This table gathers calculated band gap, mean nearest-neighbour distance and work function for 8 films that contain sodium. The calculations were done in Quantum ESPRESSO with PBEsol.

```
crystal,crystal structure,film,band gap (eV),mean nearest-neighbour distance (Å),work function (eV)
Na2LiSbO4(11-20),P-6m2,5.4 Å,0.000,1.94,4.123
NaNiO2(100),C2/m,10.0 Å,0.000,1.97,5.171
NaCrSe2(11-20),R-3m,7.4 Å,0.000,2.55,4.095
Na2Pt(10-10),P6_3/mmc,16.9 Å,0.000,2.77,2.338
Ba3NaN(11-20),P6_3/mmc,16.7 Å,0.000,2.98,2.541
NaRhO2(11-20),R-3m,6.2 Å,0.000,2.08,3.687
Na2Au(101),I4/mcm,8.8 Å,0.000,2.89,2.807
Na4IrO4(001),I4/m,7.0 Å,0.000,2.08,3.314
```

The work function and the mean nearest-neighbour distance mostly move in opposite directions here. The tendency does not hold everywhere. Compare NaCrSe2(11-20) and Na4IrO4(001): the work function is 4.095 eV for NaCrSe2(11-20) and 3.314 eV for Na4IrO4(001), while the mean nearest-neighbour distance is 2.55 Å for NaCrSe2(11-20) and 2.08 Å for Na4IrO4(001), so the mean nearest-neighbour distance of NaCrSe2(11-20) is larger.